Calculated maximum atomic spin moment and gap between filled and empty levels for point defects in crystals that contain sodium

Here are 11 point defects in crystals that contain sodium with their maximum atomic spin moment and gap between filled and empty levels. The values come from HSE06 calculations run in VASP. All structures come from an earlier relaxation with PBEsol.

| crystal | crystal structure | defect | max. spin moment of an atom (μB) | gap between filled and empty levels (eV) |
|---|---|---|---|---|
| Na4MnFeCl8 | P2/m | 12.5% Pb | 4.6 | 0.93 |
| NaLi2H3 | P-3m1 | Ca-doped, cell of 54 atoms | 0.2 | 0.00 |
| Na6MnCl8 | Fm-3m | Cl vacancy (5-fold site), cell of 29 atoms | 4.6 | 0.91 |
| Na9Sb2P | Immm | Ge-doped, cell of 24 atoms | 0.2 | 0.00 |
| NaCrO2 | R-3m | F-doped, cell of 28 atoms | 3.2 | 0.91 |
| NaYCo4O8 | F-43m | Mn-doped, cell of 28 atoms | 2.0 | 1.94 |
| NaLiAl2Se4 | C222_1 | F interstitial, cell of 33 atoms | 0.4 | 0.50 |
| PaNa3F8 | I4/mmm | 12.5% O | 0.7 | 3.15 |
| NaAgBr2 | R-3m | S-doped, cell of 28 atoms | 0.3 | 0.73 |
| NaCoF4 | Cmmm | 25% O | 2.0 | 2.93 |
| Na3LiS4 | P3m1 | 12.5% N | 0.5 | 0.00 |

For the 3 crystals that contain lithium, the maximum atomic spin moment averages 0.4 μB. The others average 2.2 μB. On the whole, maximum atomic spin moment goes up with gap between filled and empty levels: where the gap between filled and empty levels is larger, the maximum atomic spin moment tends to be larger too. This does not hold for PaNa3F8 with 12.5% O and the Cl vacancy in Na6MnCl8, though: the gap between filled and empty levels of PaNa3F8 with 12.5% O is larger (3.15 eV compared with 0.91 eV), yet its maximum atomic spin moment is smaller than that of the Cl vacancy in Na6MnCl8 (0.7 μB compared with 4.6 μB).